**Elastic constant C44, bulk modulus and elastic constant C13 computed for crystals that contain gallium**

We collect here the elastic constant C44, bulk modulus and elastic constant C13 of 11 crystals that contain gallium. Each value was computed with MACE-MPA-0 using MACE.

\begin{tabular}{lrrrr}
\hline
crystal & structure & C44 (GPa) & bulk modulus (GPa) & C13 (GPa) \\
\hline
Ga2InBSb4 & P3m1 & 20.3 & 51.82 & 32.6 \\
Sr2NbGaO6 & P4/mmm & 79.4 & 146.89 & 88.6 \\
Al2Ga6SbAs7 & P3m1 & 25.6 & 66.09 & 35.6 \\
Y2Sc2GaN5 & R3m & 90.8 & 177.67 & 90.2 \\
AlGa2SbAs2 & P3m1 & 24.1 & 55.48 & 30.8 \\
AlGa2N3 & P-3m1 & 105.9 & 216.45 & 85.8 \\
ScAlGa2O6 & P-6m2 & 78.7 & 170.46 & 83.2 \\
AlGaBi2 & P3m1 & 15.7 & 44.54 & 30.2 \\
GaInSb2 & R3m & 18.1 & 44.62 & 24.8 \\
Al2Ga2Sb3P & R3m & 24.4 & 54.47 & 30.3 \\
LiGaSeS & P3m1 & 17.9 & 54.88 & 17.3 \\
\hline
\end{tabular}

Where the elastic constant C44 is higher, the bulk modulus is usually higher as well. One exception concerns Ga2InBSb4 and LiGaSeS. Of the two, Ga2InBSb4 has the higher elastic constant C44, at 20.3 GPa compared with 17.9 GPa. Its bulk modulus of 51.82 GPa is nevertheless lower than the 54.88 GPa found for LiGaSeS. Such results say nothing about whether each crystal can actually be made. Some of the crystals have so far been described only on paper.